**Table of maximum atomic spin moment and change in volume per atom for point defects in crystals that contain selenium**

The table lists the maximum atomic spin moment and change in volume per atom of 7 point defects in crystals that contain selenium, all calculated with r2SCAN+D3(BJ) in VASP.

<table>
<tr><th>crystal</th><th>crystal structure</th><th>defect</th><th>max. spin moment of an atom (μB)</th><th>change in volume (%)</th></tr>
<tr><td>VSnSe2S2</td><td>P-3m1</td><td>In-doped, cell of 24 atoms</td><td>1.33</td><td>-2.8</td></tr>
<tr><td>ZrHf3Se3S5</td><td>Cm</td><td>V-doped, cell of 24 atoms</td><td>1.36</td><td>-2.1</td></tr>
<tr><td>Sb2Se3</td><td>Pnma</td><td>Ti-doped, cell of 40 atoms</td><td>0.87</td><td>-1.8</td></tr>
<tr><td>Sn2SeS3</td><td>P3m1</td><td>As-doped, cell of 36 atoms</td><td>0.30</td><td>0.1</td></tr>
<tr><td>MoSe2</td><td>P6_3/mmc</td><td>Rh-doped, cell of 24 atoms</td><td>0.82</td><td>0.5</td></tr>
<tr><td>PtSnSe2S2</td><td>P2/m</td><td>Nb-doped, cell of 24 atoms</td><td>0.65</td><td>1.7</td></tr>
<tr><td>GaInSeS</td><td>R3m</td><td>I-doped, cell of 32 atoms</td><td>0.08</td><td>2.7</td></tr>
</table>

Crystals with a larger change in volume per atom mostly have a smaller maximum atomic spin moment. Compare V-doped ZrHf3Se3S5 and In-doped VSnSe2S2. The change in volume per atom of V-doped ZrHf3Se3S5 is larger, -2.1 % against -2.8 %, but its maximum atomic spin moment is larger: 1.36 μB against 1.33 μB.